## Computed minimum direct gaps across crystals that contain ruthenium

Table of minimum direct gaps, calculated with LAK in VASP, covering 8 crystals that contain ruthenium. These calculations use geometries relaxed earlier with PBEsol. The mean atomic mass is not a calculated result but follows from the formula.

```
crystal          mean atomic mass (u)  minimum direct gap (eV)
RuGe (P2_13)                     86.8                    0.382
RuAs2 (Pnnm)                     83.6                    1.113
Ru4Si3Sn (R3)                    75.9                    0.352
Ru4Si3Ge (R3)                    70.1                    0.450
RuSi (P2_13)                     64.6                    0.479
RuS2 (Pnnm)                      55.1                    1.560
RuS2 (Pa-3)                      55.1                    1.144
RuO2 (fluorite)                  44.4                    1.647
```

Most crystals with a higher mean atomic mass have a smaller minimum direct gap, but the trend is not strict. Against the trend, RuAs2 has a minimum direct gap of 1.113 eV, larger than the 0.450 eV of Ru4Si3Ge, even though its mean atomic mass of 83.6 u is higher than the 70.1 u of Ru4Si3Ge. The largest minimum direct gap in the table is that of RuO2 (1.647 eV), the smallest that of Ru4Si3Sn (0.352 eV).